The following values are calculated, not measured: maximum zone-centre phonon frequency without LO shift, elastic constant C44 and shear modulus for 8 crystals of space group I4/mmm that contain chlorine, obtained with PET-OMat-S in UPET 0.3.1.

```
crystal     max. phonon at Γ, no LO shift (cm⁻¹)  C44 (GPa)  shear modulus (GPa)
K3Fe2Cl7                                  235.48          9                   10
K3Cd2Cl7                                  238.95          6                    9
K2CdCl4                                   233.04          6                    8
K3Co2Cl7                                  241.29          9                   11
Sc2TiS4Cl2                                375.25         11                   22
Li3AuCl4                                  234.12         10                   10
Mg3H2Cl4                                 1611.58          8                   14
Na3AuCl4                                  194.39         10                   10
```

- As a rule, though not without exceptions, a higher maximum zone-centre phonon frequency without LO shift goes together with a higher shear modulus in this table.
- Compare K3Cd2Cl7 with Li3AuCl4. The maximum zone-centre phonon frequency without LO shift is 238.95 cm⁻¹ for K3Cd2Cl7 and 234.12 cm⁻¹ for Li3AuCl4, so it is higher for K3Cd2Cl7, yet the shear modulus of K3Cd2Cl7, 9 GPa, is lower than the 10 GPa of Li3AuCl4.
- The maximum zone-centre phonon frequency without LO shift ranges from 194.39 cm⁻¹ for Na3AuCl4 to 1611.58 cm⁻¹ for Mg3H2Cl4.